### Summary of lattice parameter a, minimum direct gap and density for crystals of space group P3m1 that contain carbon

The table below lists the lattice parameter a, minimum direct gap and density of 7 crystals of space group P3m1 that contain carbon, calculated at the PBEsol level with VASP. The mean atomic mass is derived from the formula, not from the calculations.

```
crystal,a (Å),mean atomic mass (u),minimum direct gap (eV),density (g/cm³)
HfTi2SiC4,3.3602,43.8,0.83,5.7
Ti2Si3C5,3.1689,24.0,1.20,3.5
SrZrCO,3.7811,51.7,1.57,4.6
SrHfCO,3.7434,73.5,1.60,6.7
GaSiCN,3.1167,31.0,2.85,4.8
Si3Ge2C5,3.1473,29.0,3.11,4.3
Si7GeC8,3.0979,22.8,3.23,3.6
```

Crystals whose lattice parameter a is larger mostly show a higher mean atomic mass as well. Ti2Si3C5 and GaSiCN are an exception: the lattice parameter a of Ti2Si3C5 is larger (3.1689 Å against 3.1167 Å), but its mean atomic mass of 24.0 u is lower than that of GaSiCN (31.0 u). Of the crystals listed, SrZrCO has the largest lattice parameter a (3.7811 Å) and Si7GeC8 the smallest (3.0979 Å).